The values in the table below are the minimum direct gap and electron affinity of 17 films that contain indium, calculated with r2SCAN using GPAW 26.7.0. For the structures, I took the ones previously relaxed with PBEsol.

```
crystal          crystal structure                     film  minimum direct gap (eV)  electron affinity (eV)
AlGaInP3(11-20)               P3m1                    5.9 Å                     0.92                    4.90
In2O3(0001)                   R-3c                    9.7 Å                     1.94                    4.86
GaIn2P3(100)                 I-4m2                    6.1 Å                     1.10                    4.75
InN(110)               zinc blende                    7.1 Å                     0.81                    4.65
InP(110)               zinc blende                    6.2 Å                     1.32                    4.59
In2SbP(11-20)                  R3m                    6.6 Å                     0.76                    4.54
InCuSe2(110)                 I-42d                   10.2 Å                     0.80                    4.34
Al5InAs6(010)                   Cm                   12.2 Å                     1.83                    4.26
Ga4InAs5(100)                  I-4                    9.1 Å                     1.09                    4.13
GaInP2(11-20)                  R3m                    8.0 Å                     2.01                    3.97
AlGaInAs3(010)                  Cm                    8.2 Å                     1.57                    3.95
In2SbAs(11-20)                P3m1                    8.9 Å                     1.29                    3.84
Al2GaInP4(010)                  Cm                    3.9 Å                     2.52                    3.67
RbInBr4(010)                P2_1/c                    7.2 Å                     3.21                    3.62
InAuCl2(001)                     –   9 Å, Au at the surface                     3.41                    3.56
In3As2P(11-20)                P3m1                    4.2 Å                     1.99                    3.52
Al8In2O15(0001)                  –  11 Å, In at the surface                     2.54                    2.15
```

- Of all the crystals in the table, InAuCl2(001) has the largest minimum direct gap, at 3.41 eV, while In2SbP(11-20) has the smallest, at 0.76 eV.
- The electron affinity and the minimum direct gap broadly run against each other here, so that a larger electron affinity usually comes with a smaller minimum direct gap.
- In2O3(0001) and Ga4InAs5(100) go against the trend. With an electron affinity of 4.86 eV, In2O3(0001) lies above Ga4InAs5(100) at 4.13 eV, while its minimum direct gap is larger, at 1.94 eV against 1.09 eV.
- A similar electron affinity does not guarantee a similar minimum direct gap: InAuCl2(001) and In3As2P(11-20) have electron affinities of 3.56 eV and 3.52 eV but minimum direct gaps of 3.41 eV and 1.99 eV.